# Table of shear modulus, bulk modulus and formation energy for crystals of space group C2/m

The table below lists the shear modulus, bulk modulus and formation energy of 9 crystals of space group C2/m, all calculated with MACE-MPA-0 in MACE 0.3.16.

| crystal | shear modulus (GPa) | bulk modulus (GPa) | formation energy (eV/atom) |
|---|---|---|---|
| HfMo3N4 | 141.76 | 331.08 | -0.5885 |
| Sc3Ga2InN6 | 109.93 | 184.97 | -0.8824 |
| Sc3AlGa2N6 | 107.97 | 177.32 | -1.0960 |
| Ni12PdPt2 | 89.49 | 210.57 | 0.0416 |
| ZnAl4CdO8 | 84.64 | 185.99 | -2.5079 |
| Ni3Pd | 81.29 | 192.39 | 0.0342 |
| Al4Ni3 | 55.44 | 150.55 | -0.4957 |
| CoNiRuGe6 | 32.46 | 125.22 | -0.1520 |
| Li12I2BrCl9 | 14.76 | 28.14 | -1.7628 |

Crystals with a higher bulk modulus mostly have a higher shear modulus as well, though not in every case. This does not hold for Ni3Pd and Sc3AlGa2N6, though: the bulk modulus of Ni3Pd is higher (192.39 GPa compared with 177.32 GPa), yet its shear modulus is lower than that of Sc3AlGa2N6 (81.29 GPa compared with 107.97 GPa).